The table below lists the work function, density of states near the Fermi level and surface energy of 13 films that contain cobalt, all of which were calculated with PBEsol in the unnamed code.

```
crystal         crystal structure    film  work function (eV)  DOS within 0.2 eV of the Fermi level (states/eV per atom)  surface energy (J/m²)
CoNiSi4(001)                 C2/m  12.9 Å               5.058                                                       0.36                    2.0
CoMo(101)                  P4/mmm   8.5 Å               5.049                                                       1.24                    3.0
FeCoB2(100)                 I-4m2   4.4 Å               5.040                                                       0.70                    3.6
Co5Si3Ge2(101)             P4/mmm  10.8 Å               4.858                                                       0.62                    1.5
CoIrSiGe(001)                P2_1  14.1 Å               4.802                                                       0.61                    1.7
MnAl2Co(110)               P4/mmm   5.9 Å               4.775                                                       0.89                    2.3
FeCoNi(010)                  Imm2   7.0 Å               4.753                                                       1.18                    2.8
CoNiSiGe(010)              Pmn2_1  10.5 Å               4.743                                                       0.68                    2.4
MnFe2Co2(010)                Imm2   3.5 Å               4.681                                                       1.27                    3.1
V2CoRhGe2(100)             Pmn2_1   7.4 Å               4.679                                                       0.98                    2.2
Ti2Co(001)                 I4/mmm   9.5 Å               4.244                                                       1.39                    2.3
ThCoSi3(100)                 I4mm  10.3 Å               4.033                                                       0.42                    1.6
SrYCoO4(100)                 I4mm   9.2 Å               3.398                                                       0.42                    1.3
```

At the upper end of the surface energy values stands FeCoB2(100) with 3.6 J/m², and at the lower end stands SrYCoO4(100) with 1.3 J/m². The density of states near the Fermi level and the surface energy broadly rise together: crystals whose density of states near the Fermi level is higher usually also have a higher surface energy. An exception to the trend appears when Ti2Co(001) is compared with FeCoB2(100). The density of states near the Fermi level of Ti2Co(001), 1.39 states/eV per atom, is higher than that of FeCoB2(100), 0.70 states/eV per atom, and still its surface energy is lower, 2.3 J/m² against 3.6 J/m². Averaged over the 3 crystals that contain iron, the surface energy comes to 3.2 J/m², compared with 2.0 J/m² for the others.